### Crystals that contain silicon compared by maximum zone-centre phonon frequency without LO shift, elastic constant C13, elastic constant C12 and mean nearest-neighbour distance

What follows is a table of maximum zone-centre phonon frequency without LO shift, elastic constant C13, elastic constant C12 and mean nearest-neighbour distance for 11 crystals that contain silicon, all of it calculated with PET-OMat-S in UPET 0.3.1.

```
crystal      structure  max. phonon at Γ, no LO shift (cm⁻¹)  C13 (GPa)  C12 (GPa)  mean nearest-neighbour distance (Å)
Zr5SiN8            I-4                                 774.0         63      131.7                                 1.94
Ti2CrSiC4         P3m1                                 753.7        124      132.6                                 1.95
SiGeS4             I-4                                 507.9         19       -0.8                                 2.17
TiCoNiSi6         P3m1                                 394.1         79      116.7                                 2.34
NbCoSi           P-62m                                 422.4        168      126.0                                 2.45
TiCo6Si3Sn3       P3m1                                 381.0        102       95.3                                 2.47
PtRuSiGe          P4mm                                 312.1        146      207.4                                 2.50
HfIrSi           P-62m                                 381.6        150      134.6                                 2.58
CaMgSi2Ge2         R3m                                 397.6         28       39.1                                 2.62
Li18Si3Pb5        P3m1                                 406.9          7       27.9                                 2.68
Na2Al2SiAs        P4mm                                 326.9         21       26.7                                 2.76
```

The mean nearest-neighbour distance and the maximum zone-centre phonon frequency without LO shift largely move against each other: the larger the one, the lower the other, as a rule. The rule does not hold for Li18Si3Pb5 compared with TiCo6Si3Sn3. Its mean nearest-neighbour distance is larger (2.68 Å versus 2.47 Å), but its maximum zone-centre phonon frequency without LO shift is higher (406.9 cm⁻¹ versus 381.0 cm⁻¹).

I found another exception in CaMgSi2Ge2 and PtRuSiGe. Although CaMgSi2Ge2 has the larger mean nearest-neighbour distance of the two, 2.62 Å versus 2.50 Å, its maximum zone-centre phonon frequency without LO shift is higher: 397.6 cm⁻¹ against 312.1 cm⁻¹ for PtRuSiGe. If I sort the table by maximum zone-centre phonon frequency without LO shift, Zr5SiN8 comes out on top at 774.0 cm⁻¹ and PtRuSiGe at the bottom at 312.1 cm⁻¹.